# Calculated band gaps across crystals of space group I4_1/amd

Here we have 14 crystals of space group I4_1/amd. Their band gaps were computed with r2SCAN+rVV10, using VASP 6.6.1. The crystal structures had been relaxed beforehand, using r2SCAN. The mean atomic mass simply comes from the formula and is not an output of the calculations.

| crystal | mean atomic mass (u) | band gap (eV) |
|---|---|---|
| SrAg2O2 | 67 | 1.762 |
| BaCu2O2 | 59 | 1.617 |
| ZrO2 | 41 | 4.473 |
| BaAg2O2 | 77 | 2.134 |
| Sn | 119 | 0.000 |
| ZrSiO4 | 31 | 5.217 |
| TiO2 | 27 | 2.522 |
| SrSi2 | 48 | 0.000 |
| LiLuO2 | 53 | 4.656 |
| LiTiO2 | 22 | 0.000 |
| LiFeO2 | 24 | 0.000 |
| YInN2 | 58 | 1.613 |
| Ag2PbO2 | 91 | 1.180 |
| CsReO4 | 64 | 4.591 |

Taking the 11 crystals that contain oxygen on their own gives a mean band gap of 2.559 eV, against 0.538 eV for the others. The band gap and the mean atomic mass appear to vary independently across this table.